# Table of mean nearest-neighbour distance, density and net spin moment per atom for crystals that contain magnesium

These are calculated values, not measured ones: mean nearest-neighbour distance, density and net spin moment per atom for 7 crystals that contain magnesium, computed with r2SCAN using VASP. The mean atomic mass column needs no calculation, since it is fixed by the formula.

```
crystal,structure,mean nearest-neighbour distance (Å),density (g/cm³),net moment per atom (μB),mean atomic mass (u)
MgMnO3,cubic perovskite,1.99,4.24,0.604,25.4
MgNi2O4,I4_1/a,1.89,4.95,0.286,29.4
MgMnTeSe,Pmm2,2.61,4.11,0.000,71.5
MgMn6Ge5Sn,P-6m2,2.58,7.11,1.140,64.3
MgMn6Ge3Sn3,P-6m2,2.65,7.17,1.228,71.4
MgZnFe2F10,C2,1.92,3.78,0.714,28.0
MgCdCo2O4,Pm,1.99,5.15,0.752,39.8
```

There is a tendency for the density to be higher where the net spin moment per atom is larger. Compare MgZnFe2F10 with MgNi2O4: at 0.714 μB against 0.286 μB, the net spin moment per atom of MgZnFe2F10 is larger, while its density of 3.78 g/cm³ is lower than the 4.95 g/cm³ of MgNi2O4. The density ranges from 3.78 g/cm³ for MgZnFe2F10 up to 7.17 g/cm³ for MgMn6Ge3Sn3.